We calculated the work function and surface energy of 17 films that contain tungsten with PBE, using VASP 6.6.1, and collected the results in the table below.

| crystal | crystal structure | film | work function (eV) | surface energy (J/m²) |
|---|---|---|---|---|
| TiWC(11-20) | P3m1 | 7.5 Å | 3.7 | 3.3 |
| Na3WMo2O6(100) | C2/m | 10.1 Å | 3.1 | 1.2 |
| ReWB(110) | Fmmm | 6.1 Å | 4.4 | 3.2 |
| NbWO4(100) | I-4m2 | 4.0 Å | 4.0 | 1.0 |
| NbW2Mo2(100) | C2/m | 6.5 Å | 4.3 | 3.4 |
| TaW(100) | Cmmm | 11.3 Å | 4.0 | 3.4 |
| W2Mo(100) | C2/m | 14.3 Å | 4.0 | 3.6 |
| VWN2(11-20) | P-6m2 | 7.1 Å | 4.5 | 2.5 |
| WAs2(110) | C2/m | 12.4 Å | 4.8 | 1.0 |
| W3Mo2Si10(001) | Fmmm | 11.4 Å | 4.3 | 2.3 |
| VWCN(11-20) | R3m | 4.6 Å | 4.6 | 2.4 |
| WPb2(0001) | P6_222 | 10.2 Å | 4.1 | 0.4 |
| TaWSi4(100) | C2/m | 16.0 Å | 4.3 | 2.2 |
| AlWBi(100) | I4mm | 8.8 Å | 3.9 | 1.5 |
| WMoN2(11-20) | P6_3/mmc | 5.7 Å | 4.4 | 2.3 |
| TaW2MoN4(11-20) | P3m1 | 5.7 Å | 4.3 | 2.3 |
| TiW5(010) | Cmmm | 6.7 Å | 4.9 | 3.3 |

The work function ranged from 3.1 eV for Na3WMo2O6(100) to 4.9 eV for TiW5(010). No clear relation between the work function and the surface energy was found in this table.